Calculations with PBE, carried out in VASP 6.6.1, give the distance to the site's neighbours and maximum atomic spin moment of the 16 point defects in crystals that contain magnesium listed below.

| crystal | crystal structure | defect | mean distance to neighbours (Å) | max. spin moment of an atom (μB) |
|---|---|---|---|---|
| Mg2As2O7 | C2/m | 4.76% P | 2.2425 | 0.380 |
| MgSiO3 | R32 | Ga-doped, cell of 40 atoms | 2.0111 | 0.116 |
| MgF2 | rutile | Sb-doped, +1.5% biaxial strain in the (001) plane, cell of 24 atoms | 2.3390 | 0.361 |
| MgTe2 | Pa-3 | I-doped, cell of 24 atoms | 3.0635 | 0.336 |
| MgTe | wurtzite | Bi-doped, cell of 36 atoms | 3.1624 | 0.333 |
| Mg2CdO3 | I-4m2 | 10% Cu | 2.0173 | 0.581 |
| MgZn3O4 | Amm2 | Cu-doped, cell of 32 atoms | 2.0191 | 0.571 |
| Mg4SiSnO8 | F-43m | 12.5% P | 2.1396 | 0.341 |
| Ba2MgReO6 | Fm-3m | 4.17% N | 2.0048 | 0.580 |
| MgHfN2 | I-42d | In-doped, cell of 32 atoms | 2.1768 | 0.117 |
| MgZnO2 | R3m | 25% Li, +0.8% biaxial strain in the (0001) plane | 2.0309 | 0.218 |
| Mg7V | Fm-3m | 3.57% Na | 3.1643 | 2.563 |
| Mg3Zn2O5 | R-3m | Cu-doped, cell of 40 atoms | 2.1596 | 0.586 |
| MgCdS2 | R3m | As-doped, cell of 28 atoms | 2.6088 | 0.233 |
| MgNi2O4 | I4_1/a | In-doped, cell of 28 atoms | 2.0736 | 0.904 |
| Mg4TiN4 | P-43m | 12.5% C | 2.2104 | 0.328 |

Here, maximum atomic spin moment and distance to the site's neighbours vary without any clear connection between them. Close in maximum atomic spin moment (0.336 μB and 0.341 μB), the crystals I-doped MgTe2 and Mg4SiSnO8 with 12.5% P are far apart in distance to the site's neighbours, at 3.0635 Å and 2.1396 Å.